### Calculated maximum shift of a host atom, outward shift of the neighbours and defect formation energy, point defects in crystals that contain tungsten

Below are maximum shift of a host atom, outward shift of the neighbours and defect formation energy for 8 point defects in crystals that contain tungsten. All numbers come from our own SevenNet-l3i5+D3(BJ) calculations in SevenNet 0.13.0.

```
crystal   crystal structure                                                                 defect  max. shift of a host atom (Å)  mean outward shift of neighbours (Å)  defect formation energy (eV)
WMoSe4                P-6m2                                     Mo-on-W antisite, cell of 24 atoms                          0.003                                  0.00                         -0.34
WMoSe2S2                 Pm              Mo-on-W antisite (next to 4 S and 2 Se), cell of 24 atoms                          0.014                                  0.00                         -0.21
W3Se2S4                P3m1                       Se-on-S antisite (site 4 of 4), cell of 36 atoms                          0.023                                  0.01                          0.56
WSe2               P6_3/mmc  W vacancy, +0.8% biaxial strain in the (0001) plane, cell of 23 atoms                          0.080                                 -0.08                          1.31
WSi2                 P6_222                                            W vacancy, cell of 26 atoms                          0.109                                 -0.03                          2.53
W2MoSi6                C222                                            W vacancy, cell of 35 atoms                          0.077                                 -0.03                          2.65
W4Se5S3                  Cm                              S vacancy (site 1 of 3), cell of 23 atoms                          0.121                                  0.02                          3.14
WMoTeS3                P3m1                              S vacancy (site 2 of 3), cell of 23 atoms                          0.112                                  0.08                          3.17
```

The maximum shift of a host atom spans from 0.003 Å for the Mo-on-W antisite in WMoSe4 to 0.121 Å for the S vacancy in W4Se5S3. We see a general tendency for a higher defect formation energy to go with a larger maximum shift of a host atom. Not every pair follows the pattern. For the W vacancy in W2MoSi6 and the W vacancy in WSe2, the defect formation energies are 2.65 eV and 1.31 eV, so the W vacancy in W2MoSi6 has the higher defect formation energy, yet the maximum shifts of a host atom are 0.077 Å and 0.080 Å, and the maximum shift of a host atom of the W vacancy in W2MoSi6 is the smaller one. For the 5 entries that contain selenium, the mean maximum shift of a host atom comes to 0.048 Å. The other entries give 0.099 Å.

The energies listed are for neutral defects, where atoms move to or from the pure elements.